We worked through 6 crystals with the half-Heusler structure that contain bismuth in Quantum ESPRESSO, computing the minimum optical phonon frequency and lattice parameter a of each with PBEsol, and the results went into the table below.

```
crystal  min. optical phonon at Γ (cm⁻¹)   a (Å)
CaTlBi                                82  7.3980
CaHgBi                                85  7.1344
CaAuBi                                94  6.8464
TaRuBi                               138  6.2383
NbRuBi                               163  6.2399
ZrCoBi                               179  6.1446
```

For lattice parameter a, the range ran from 6.1446 Å for ZrCoBi up to 7.3980 Å for CaTlBi. On the whole, minimum optical phonon frequency and lattice parameter a pulled in opposite directions here. Where the minimum optical phonon frequency was higher, the lattice parameter a was mostly smaller. An exception we marked was NbRuBi. Its minimum optical phonon frequency of 163 cm⁻¹ was higher than the 138 cm⁻¹ of TaRuBi, but its lattice parameter a of 6.2399 Å came out larger than the 6.2383 Å of TaRuBi. When we split the table, the 3 crystals that contain calcium averaged a lattice parameter a of 7.1263 Å and the rest one of 6.2076 Å.